Table of volume per atom, band gap and density for crystals that contain rubidium

This entry gives volume per atom, band gap and density for 6 crystals that contain rubidium. The values come from PBEsol calculations in VASP.

```
crystal       structure  volume per atom (Å³)  band gap (eV)  density (g/cm³)
Rb2SnI6           Fm-3m                 41.86            0.0             4.63
RbNb2O5            Cmmm                 12.58            0.0             5.80
Cs3Rb3Au2Ge8       Pmm2                 33.81            0.7             5.00
RbCuH2O2             C2                 15.45            2.2             3.28
Rb2KGaF6          Fm-3m                 17.01            6.1             3.84
RbKAl2F8           Cmmm                 13.45            7.0             3.40
```

Density and band gap tend to move in opposite directions. Where the density is higher, the band gap is mostly smaller. Cs3Rb3Au2Ge8 goes against this: its density is higher than that of Rb2SnI6 (5.00 g/cm³ against 4.63 g/cm³), yet its band gap is larger (0.7 eV against 0.0 eV).